Density and volume per atom for a set of crystals that contain sodium

For 10 crystals that contain sodium we tabulate the density and volume per atom. These are computed results, obtained with MACE-MPA-0 using MACE 0.3.16.

```
crystal,density (g/cm³),volume per atom (Å³)
NaO (P4_2/mmc),1.88,17.22
Na2SnAsCO7 (P2_1/m),3.33,15.09
NaCu4S4 (P-3m1),4.30,17.41
NaBiSe2 (R-3m),5.85,27.69
Na2TaNbO6 (Pm),5.35,12.90
NaLiMn2Te4 (Pm),4.48,30.13
Na6IBrO2 (P4/mmm),2.97,21.07
Na3AsS4 (P-42_1c),2.49,22.66
Na3V6N11 (P4bm),3.12,14.06
NaAgSe (P4/nmm),5.21,22.31
```

For the volume per atom, the extremes are NaLiMn2Te4 (30.13 Å³) and Na2TaNbO6 (12.90 Å³), the former being the largest and the latter the smallest. Sorting the crystals by volume per atom does not bring any clear order to the density.

To obtain the density, divide the mean atomic mass (in u) by the volume per atom (in Å³) and multiply by 1.6605. The answer is then in g/cm³. Compare Na3AsS4 and NaAgSe: their volumes per atom are almost equal, at 22.66 Å³ and 22.31 Å³, whereas their densities differ markedly, at 2.49 g/cm³ and 5.21 g/cm³. The mean volume per atom is 16.57 Å³ among the 4 crystals that contain oxygen and 22.38 Å³ among those that do not.